**Minimum direct gaps of crystals that contain hafnium**

This report covers 10 crystals that contain hafnium. Their minimum direct gaps were obtained from LDA calculations carried out with ABINIT 10.8.3. We did not relax the structures with the same method. They had been relaxed with PBE before these calculations. The mean atomic mass is not a calculated property here. It is taken straight from the composition given by the formula.

```
crystal             minimum direct gap (eV)  mean atomic mass (u)
HfTi3O8 (P-4m2)                        2.16                    38
HfSiO4 (Cmmm)                          1.72                    45
HfSiO4 (P-42_1m)                       3.00                    45
HfSiO4 (F-43m)                         4.72                    45
HfSiN2O (Cm)                           2.97                    50
HfGeO4 (P2_1/m)                        3.37                    53
ZrHfO4 (P2_1/m)                        4.22                    56
BaCaHf2O6 (P4/mmm)                     3.81                    63
Hf5GeN8 (Pm)                           1.31                    77
ZrHfPb2O6 (P4mm)                       2.31                    78
```

Taken side by side, the mean atomic mass and the minimum direct gap of these crystals scatter without a clear pattern. The largest minimum direct gap belongs to HfSiO4 (F-43m) (4.72 eV), the smallest minimum direct gap to Hf5GeN8 (1.31 eV).